# Survey of outward shift of the neighbours and defect formation energy in point defects in crystals that contain magnesium

Here are 11 point defects in crystals that contain magnesium with their outward shift of the neighbours and defect formation energy. Every value was computed with MACE-MPA-0, and the runs were done in MACE.

```
crystal     crystal structure                                                defect  mean outward shift of neighbours (Å)  defect formation energy (eV)
Mg2ZnCdO4                  Pm                   Mg-on-Zn antisite, cell of 32 atoms                                 -0.02                        -2.364
Mg2Hg3Te4S                 Cm      S-on-Te antisite (site 2 of 4), cell of 30 atoms                                 -0.21                        -0.052
Mg2Sn                   P-62m  Mg vacancy (next to 8 Mg and 4 Sn), cell of 35 atoms                                 -0.05                         0.379
Mg3CdTe4                P-43m                   Cd-on-Mg antisite, cell of 32 atoms                                  0.05                         0.832
MgO                  wurtzite                          Mg vacancy, cell of 47 atoms                                  0.26                         1.214
Mg3FeB8                  Cmmm            Mg vacancy (site 1 of 2), cell of 23 atoms                                  0.04                         1.654
Mg2ZnHgO4              P4/mmm                   Zn-on-Mg antisite, cell of 32 atoms                                  0.02                         2.786
MgZnSe2                  P3m1                   Se-on-Zn antisite, cell of 36 atoms                                  0.19                         2.981
MgZn3S4                  P3m1            Zn vacancy (site 1 of 3), cell of 31 atoms                                  0.03                         3.777
MgZn2O3                  Pmm2             O vacancy (site 4 of 4), cell of 23 atoms                                 -0.13                         5.310
Mg2Zn2CdO5                R3m             O vacancy (site 3 of 5), cell of 29 atoms                                 -0.04                         5.755
```

The Mg vacancy in MgO stands out with the largest outward shift of the neighbours in the table (0.26 Å), and the S-on-Te antisite in Mg2Hg3Te4S has the smallest outward shift of the neighbours (-0.21 Å). We see no clear connection between the defect formation energy and the outward shift of the neighbours across these crystals.

All defects here are neutral. Their energies are for atoms exchanged with the pure elements.